## Crystals of space group Amm2 and their mean nearest-neighbour distance and formation energy

For 18 crystals of space group Amm2 we compute the mean nearest-neighbour distance and formation energy with PBE, using VASP, and collect the results in the table below. The column of mean atomic masses follows from the formulas and owes nothing to the calculations.

```
crystal,mean atomic mass (u),mean nearest-neighbour distance (Å),formation energy (eV/atom)
KScNb2O6,36.59,2.0865,-2.575
Sr2NbInO6,47.90,2.0969,-2.555
TiSnPb2O6,67.70,2.0511,-1.849
BaTiS3,56.28,2.5192,-1.615
Hf3Nb5C8,68.51,2.2529,-0.774
HfTi4Nb5Si6,62.69,2.6020,-0.713
Pd4Pt2Si3,100.01,2.4634,-0.707
Y2Al2SiGe,55.42,2.7686,-0.657
ZrHfSi4,63.68,2.5775,-0.614
Y2GaSn2Sb,101.12,3.0238,-0.563
Li6SbPTe8,75.95,2.7197,-0.452
CsRbPdBiAs,121.74,3.0019,-0.445
Cs4LiAgBi2,133.05,3.3956,-0.387
Al4Sb3P,63.02,2.5504,-0.222
Hg4SeS3,122.19,2.6114,-0.139
Si15C,27.08,2.2491,0.087
Ni5CuBi2,96.87,2.5627,0.139
CoCuC2,36.63,1.7149,0.726
```

The mean nearest-neighbour distance and the mean atomic mass largely move together: where the mean nearest-neighbour distance is larger, the mean atomic mass is usually higher too. Y2Al2SiGe and Pd4Pt2Si3 depart from the trend. With a mean nearest-neighbour distance of 2.7686 Å, Y2Al2SiGe exceeds Pd4Pt2Si3 (2.4634 Å), yet the mean atomic mass of Y2Al2SiGe, 55.42 u, is lower than that of Pd4Pt2Si3, 100.01 u. Cs4LiAgBi2 shows the largest mean nearest-neighbour distance in the table (3.3956 Å), while CoCuC2 shows the smallest (1.7149 Å).